For 18 point defects in crystals that contain silicon, we calculate the maximum shift of a host atom and outward shift of the neighbours with GFN1-xTB, running the calculations in tblite, and collect the results in the table below.

```
crystal    crystal structure                                                              defect  max. shift of a host atom (Å)  mean outward shift of neighbours (Å)
SiGe3                   P3m1                          Ge vacancy (site 5 of 9), cell of 35 atoms                            2.5                                -0.648
Si4Ge4SnC                 Cm                          Si vacancy (site 3 of 4), cell of 29 atoms                            1.9                                -0.555
Si4Ge3C                P-43m                                  C-on-Ge antisite, cell of 32 atoms                            0.4                                -0.381
Si6SnC                   R3m                                        Sn vacancy, cell of 31 atoms                            0.5                                -0.310
SiSn                     R3m                   Si-on-Sn antisite (site 3 of 5), cell of 30 atoms                            0.5                                -0.310
Si3Ge                   R-3m                                        Ge vacancy, cell of 31 atoms                            0.3                                -0.288
SiC                     Imm2  C vacancy, −3% biaxial strain in the (110) plane, cell of 31 atoms                            0.3                                -0.198
Si7Sn                  P-43m                                 Si-on-Sn antisite, cell of 64 atoms                            0.2                                -0.192
Si3Ge7                   R3m                          Ge vacancy (site 5 of 7), cell of 39 atoms                            0.1                                -0.132
Si5Ge4Sn                Imm2                Ge vacancy (next to 2 Ge and 2 Si), cell of 49 atoms                            0.2                                -0.129
SiGe7                   P3m1                          Ge vacancy (site 4 of 7), cell of 31 atoms                            0.1                                -0.092
TaSi4C5                 P3m1                           C vacancy (site 1 of 5), cell of 39 atoms                            0.3                                -0.062
Si3Ge3Sn2               P3m1                  Si-on-Ge antisite (next to 4 Sn), cell of 32 atoms                            0.2                                -0.046
Si4Ge                   R-3m                                 Si-on-Ge antisite, cell of 30 atoms                            0.0                                -0.046
SiGe2                   P3m1                   Si-on-Ge antisite (site 3 of 8), cell of 36 atoms                            0.0                                -0.025
CoSi2               fluorite                                        Si vacancy, cell of 23 atoms                            0.0                                -0.025
Si7Ge3Sn2               P3m1                   Ge-on-Si antisite (site 7 of 7), cell of 36 atoms                            0.1                                 0.034
Si4Ge5Sn                Imm2                   Sn-on-Si antisite (site 1 of 4), cell of 30 atoms                            0.2                                 0.179
```

No crystal here has an outward shift of the neighbours above that of the Sn-on-Si antisite in Si4Ge5Sn, 0.179 Å, and none falls below that of the Ge vacancy in SiGe3, -0.648 Å. The table shows an opposing tendency: a larger maximum shift of a host atom usually goes with a smaller outward shift of the neighbours. With a maximum shift of a host atom of 0.2 Å, the Sn-on-Si antisite in Si4Ge5Sn outranks the Si-on-Ge antisite in Si4Ge at 0.0 Å. Its outward shift of the neighbours, however, comes out larger: 0.179 Å for the Sn-on-Si antisite in Si4Ge5Sn against -0.046 Å for the Si-on-Ge antisite in Si4Ge.